Each row gives one of 10 crystals of space group Cmmm that contain fluorine, with the Debye temperature and Young's modulus calculated with PBEsol in VASP 6.6.1.

```
crystal	elastic Debye temperature (K)	Young's modulus (GPa)
MgNiF4	508.86	121.88
MgCoF4	491.83	113.60
MgMnF4	464.56	97.05
Na2YS2F	372.98	70.44
MgCdF4	372.92	83.71
NaCoF4	356.19	56.12
CdCoF4	324.14	74.13
ZnCdF4	319.04	73.37
Na2YSe2F	301.41	63.51
Na2YTe2F	243.19	51.39
```

At 121.88 GPa, the Young's modulus of MgNiF4 is the highest in the table. That of Na2YTe2F, at 51.39 GPa, is the lowest. Crystals with a higher Young's modulus tend to have a higher Debye temperature, though not in every case. CdCoF4 runs against this: its Young's modulus is higher than that of Na2YS2F (74.13 GPa against 70.44 GPa), yet its Debye temperature is lower (324.14 K against 372.98 K). The series Na2YS2F 70.44 GPa, Na2YSe2F 63.51 GPa, Na2YTe2F 51.39 GPa changes a single element down its group, and the Young's modulus decreases throughout. A mean Young's modulus of 104.06 GPa holds for the 4 crystals that contain magnesium, and one of 64.83 GPa for the others.